Computed Debye temperature, bulk modulus, Young's modulus and volume per atom of crystals with the rock-salt structure

Calculations with r2SCAN in the unnamed plane-wave code supplied the Debye temperature, bulk modulus, Young's modulus and volume per atom of the 8 crystals with the rock-salt structure shown in the table.

| crystal | elastic Debye temperature (K) | bulk modulus (GPa) | Young's modulus (GPa) | volume per atom (Å³) |
|---|---|---|---|---|
| KI | 137 | 12.41 | 17 | 44.59 |
| YAs | 365 | 81.71 | 140 | 24.70 |
| SnSb | 229 | 57.66 | 79 | 28.89 |
| SnAs | 268 | 72.55 | 93 | 23.74 |
| SnP | 315 | 81.51 | 104 | 21.40 |
| KCl | 241 | 19.16 | 26 | 31.15 |
| CdO | 363 | 149.27 | 143 | 13.03 |
| ScSb | 309 | 70.59 | 103 | 25.45 |

On the whole, the volume per atom falls as the bulk modulus rises, though the trend admits exceptions. YAs has a higher bulk modulus than SnAs (81.71 GPa against 72.55 GPa), yet its volume per atom is larger, at 24.70 Å³ against 23.74 Å³. Along the series SnP 21.40 Å³, SnAs 23.74 Å³, SnSb 28.89 Å³, in which a single element descends one group, each step gives a higher value of the volume per atom.